Calculated band gap, density and mean nearest-neighbour distance for crystals of space group Imma

We calculated the band gap, density and mean nearest-neighbour distance of 14 crystals of space group Imma with PBEsol, using Quantum ESPRESSO 7.5, and collect the values below.

\begin{tabular}{lrrr}
\hline
crystal & band gap (eV) & density (g/cm³) & mean nearest-neighbour distance (Å) \\
\hline
Si2GeN4 & 1.83 & 4.96 & 1.83 \\
AlInO3 & 1.87 & 6.33 & 1.94 \\
BaGe2SnO7 & 0.92 & 6.58 & 1.98 \\
MgTiPtO4 & 0.00 & 6.63 & 1.99 \\
TiMoN & 0.00 & 7.41 & 2.02 \\
LaGaO3 & 3.47 & 7.27 & 2.06 \\
WMoN & 0.00 & 13.60 & 2.10 \\
PdPbO2 & 0.00 & 9.62 & 2.11 \\
Nb2CN & 0.00 & 8.16 & 2.18 \\
TiVRe & 0.00 & 10.48 & 2.65 \\
HfVRe & 0.00 & 14.18 & 2.73 \\
ZrVRe & 0.00 & 11.02 & 2.74 \\
LaZn2 & 0.00 & 7.10 & 2.75 \\
ZrWMo & 0.00 & 11.44 & 2.82 \\
\hline
\end{tabular}

As the mean nearest-neighbour distance grows, the density tends to grow with it, though not in every case. LaZn2 and WMoN go against this tendency. LaZn2 has the larger mean nearest-neighbour distance (2.75 Å against 2.10 Å), yet its density, 7.10 g/cm³, is lower than that of WMoN, 13.60 g/cm³. No crystal in the table exceeds the density of HfVRe, and none falls below that of Si2GeN4. For HfVRe the mean nearest-neighbour distance is 2.73 Å and the density 14.18 g/cm³. For LaZn2 the values are 2.75 Å and 7.10 g/cm³, close in the first and clearly different in the second. The series TiVRe 10.48 g/cm³, ZrVRe 11.02 g/cm³, HfVRe 14.18 g/cm³ replaces one element by the next heavier one in its group. The density grows each time.